Point defects in crystals that contain thorium: calculated density of states near the Fermi level and change in volume per atom

Calculations with r2SCAN in VASP supply the density of states near the Fermi level and change in volume per atom of the 15 point defects in crystals that contain thorium gathered in the following table.

\begin{tabular}{lrrrr}
\hline
crystal & crystal structure & defect & DOS within 0.4 eV of the Fermi level (states/eV per atom) & change in volume (\%) \\
\hline
ThB6 & Pm-3m & Hf-doped, cell of 28 atoms & 0.230 & 0.01 \\
ThSc3As4 & Pm-3m & La-doped, cell of 32 atoms & 0.247 & 0.30 \\
ThGeSe & I4/mmm & 25\% Cl & 0.254 & -0.48 \\
ThWB4 & Cmmm & La-doped, cell of 24 atoms & 0.273 & 0.37 \\
ThOsSi3 & I4mm & 16.7\% Ge & 0.337 & 1.58 \\
ThOs2B2 & Fddd & 12.5\% Ir & 0.342 & 0.02 \\
ThIrSi3 & I4mm & 16.7\% Ga, −2\% biaxial strain in the (001) plane & 0.356 & 1.36 \\
ThRu2B2 & Fddd & 25\% Fe & 0.364 & -3.64 \\
ThGe2 & Cmmm & 25\% Ba & 0.416 & 6.54 \\
ThSi2 & I4\_1/amd & 25\% La & 0.590 & 1.24 \\
ThPt2 & cubic Laves & Lu-doped, cell of 24 atoms & 0.609 & -1.02 \\
ThGaRh & P-62m & 16.7\% Zr & 0.633 & -2.67 \\
ThAlRh & P-62m & 16.7\% Zn & 0.645 & -0.28 \\
Th2Zn & I4/mcm & 25\% Cd & 1.044 & 2.72 \\
ThFe2 & cubic Laves & 12.5\% Hf & 1.087 & -2.23 \\
\hline
\end{tabular}

The density of states near the Fermi level ranges from 0.230 states/eV per atom for Hf-doped ThB6 to 1.087 states/eV per atom for ThFe2 with 12.5% Hf. No clear connection between the density of states near the Fermi level and the change in volume per atom appears in these data. On average, the density of states near the Fermi level is 0.302 states/eV per atom for the 4 crystals that contain boron, against 0.565 states/eV per atom for the rest.